Overview of minimum optical phonon frequency, volume per atom and formation energy in crystals that contain iridium

For this table we calculated the minimum optical phonon frequency, volume per atom and formation energy of 6 crystals that contain iridium, using PBEsol as implemented in the unnamed plane-wave code. Mean atomic masses are taken from the formulas and are not part of the calculated output.

| crystal | min. optical phonon at Γ (cm⁻¹) | volume per atom (Å³) | formation energy (eV/atom) | mean atomic mass (u) |
|---|---|---|---|---|
| TlIr2Si2 (P-3m1) | −56 | 16.8 | −0.0289 | 129.00 |
| IrGe (C2/m) | −69 | 15.9 | −0.2249 | 132.43 |
| TlIr2Ge2 (P-3m1) | 18 | 18.0 | 0.0759 | 146.82 |
| CuIr2W (P4/mmm) | 106 | 13.8 | −0.1079 | 157.96 |
| TlIr2Sn2 (P-3m1) | 65 | 19.9 | 0.0025 | 165.25 |
| TlIr2Pb2 (P-3m1) | 66 | 21.4 | 0.3353 | 200.64 |

Of all entries, IrGe has the lowest minimum optical phonon frequency and CuIr2W the highest, at −69 cm⁻¹ and 106 cm⁻¹ respectively. As a rule of thumb for this set, the higher the minimum optical phonon frequency, the higher the mean atomic mass, with some exceptions. One exception is TlIr2Si2. Its minimum optical phonon frequency is higher than that of IrGe (−56 cm⁻¹ against −69 cm⁻¹), yet its mean atomic mass is lower (129.00 u against 132.43 u).

Negative values in this phonon table are how the workflow reports imaginary frequencies. If one appears, the structure is not stable in the form given here.